**Calculated maximum zone-centre phonon frequency without LO shift and electronic permittivity for crystals that contain oxygen**

The table lists the maximum zone-centre phonon frequency without LO shift and electronic permittivity of 13 crystals that contain oxygen, calculated with PBE+D3(BJ) in VASP 6.6.1.

| crystal | max. phonon at Γ, no LO shift (cm⁻¹) | electronic relative permittivity |
|---|---|---|
| CaH2O2 (P-3m1) | 3719.60 | 2.734 |
| LiHO (P2_1/m) | 3705.64 | 2.673 |
| NaHO (P2_1/m) | 3687.54 | 2.421 |
| Na2SO4 (Fddd) | 1092.30 | 2.261 |
| CrO3 (Ama2) | 1049.61 | 4.173 |
| Ag2SO4 (Fddd) | 1019.90 | 3.620 |
| MgGeO3 (P4mm) | 746.63 | 3.724 |
| AlBiO3 (P4mm) | 674.07 | 5.788 |
| SbOF (Pna2_1) | 672.19 | 3.809 |
| AlBiO3 (R3m) | 660.64 | 6.054 |
| SbOF (P2_1/c) | 571.79 | 4.457 |
| MgZnO2 (Pmma) | 545.56 | 3.751 |
| PtSO (R3m) | 446.92 | 9.631 |

The data show a tendency for the maximum zone-centre phonon frequency without LO shift to be lower in crystals whose electronic permittivity is higher. The tendency does not hold for AlBiO3 (P4mm) relative to MgZnO2: with 5.788 against 3.751, AlBiO3 (P4mm) has the higher electronic permittivity, but its maximum zone-centre phonon frequency without LO shift of 674.07 cm⁻¹ is higher than that of MgZnO2, 545.56 cm⁻¹. PtSO has the highest electronic permittivity in the table (9.631), and Na2SO4 the lowest electronic permittivity (2.261). For the 3 crystals that contain hydrogen, the electronic permittivity averages 2.609. The other crystals average 4.727.